Results for crystals that contain gallium: mean nearest-neighbour distance, minimum direct gap and formation energy

The following table holds mean nearest-neighbour distance, minimum direct gap and formation energy of 9 crystals that contain gallium, as computed with PBEsol in the unnamed code. We take the mean atomic mass from the formula, not from the calculations.

| crystal | mean nearest-neighbour distance (Å) | minimum direct gap (eV) | mean atomic mass (u) | formation energy (eV/atom) |
|---|---|---|---|---|
| Al3Ga2InAs6 (P3m1) | 2.4705 | 0.343 | 65.4 | −0.33 |
| GaIn4N5 (R-3m) | 2.2708 | 0.301 | 59.9 | 0.14 |
| Ga3In2P5 (I-4m2) | 2.4039 | 1.036 | 59.4 | −0.31 |
| GaAg2BS4 (I-4) | 2.1201 | 1.712 | 53.1 | −0.42 |
| GaCuO2 (Pna2_1) | 1.8774 | 0.172 | 41.3 | −1.21 |
| Ga2O3 (P6_3/mmc) | 1.9462 | 2.088 | 37.5 | −1.86 |
| YSc3Ga2N6 (P3m1) | 2.2145 | 0.802 | 37.3 | −1.33 |
| ScGaO3 (Pmn2_1) | 1.9584 | 3.027 | 32.5 | −2.54 |
| ScGaN2O8 (P-4) | 1.4626 | 3.932 | 22.6 | −1.01 |

The table shows the mean atomic mass mostly following the formation energy: higher formation energy, higher mean atomic mass. ScGaN2O8 and Ga2O3 do not fit the tendency. With the higher formation energy (−1.01 eV/atom against −1.86 eV/atom), ScGaN2O8 still has the lower mean atomic mass (22.6 u against 37.5 u). Averaged over the 3 crystals that contain indium, the formation energy is −0.17 eV/atom, against −1.40 eV/atom for the rest. The formation energy is highest for GaIn4N5 (0.14 eV/atom) and lowest for ScGaO3 (−2.54 eV/atom).